Ionisation energy, band gap and electron affinity of films that contain sulfur from calculation

Using VASP, we computed the ionisation energy, band gap and electron affinity of 11 films that contain sulfur at the optB86b-vdW level. The results are listed in the table. The structures entering the calculations were taken from an earlier relaxation with r2SCAN.

| crystal | crystal structure | film | ionisation energy (eV) | band gap (eV) | electron affinity (eV) |
|---|---|---|---|---|---|
| ZnS(10-10) | wurtzite | 6.6 Å | 6.1 | 2.34 | 3.753 |
| Cd2SeS(11-20) | P3m1 | 8.4 Å | 6.1 | 1.64 | 4.448 |
| ZnHgS2(11-20) | R3m | 7.9 Å | 6.0 | 1.36 | 4.655 |
| Cd3SeS2(100) | Imm2 | 10.4 Å | 6.0 | 1.39 | 4.575 |
| Zn5TeS4(100) | I-4m2 | 7.8 Å | 5.2 | 1.38 | 3.812 |
| Pb3Se2S(11-20) | P-3m1 | 4.3 Å | 4.9 | 1.51 | 3.369 |
| K4HfCS6(010) | Imm2 | 17.0 Å | 4.7 | 1.72 | 2.970 |
| Sn3TeSeS(11-20) | P3m1 | 8.5 Å | 4.7 | 0.82 | 3.849 |
| Sn2Pb3S5(010) | C2/m | 11.7 Å | 4.5 | 1.20 | 3.304 |
| CsLuS2(11-20) | R-3m | 7.9 Å | 4.3 | 2.28 | 2.065 |
| Mg2SnS3(10-10) | P-3m1 | 16.4 Å | 4.2 | 0.85 | 3.361 |

The electron affinity ranges from 2.065 eV for CsLuS2(11-20) to 4.655 eV for ZnHgS2(11-20). A higher ionisation energy is, for most of the crystals, accompanied by a larger electron affinity. This trend is not without exceptions. ZnS(10-10) has a higher ionisation energy than ZnHgS2(11-20) (6.1 eV against 6.0 eV), yet its electron affinity is smaller (3.753 eV against 4.655 eV). A further exception concerns K4HfCS6(010) and Mg2SnS3(10-10): K4HfCS6(010) has the higher ionisation energy (4.7 eV against 4.2 eV), yet its electron affinity of 2.970 eV is smaller than the 3.361 eV found for Mg2SnS3(10-10).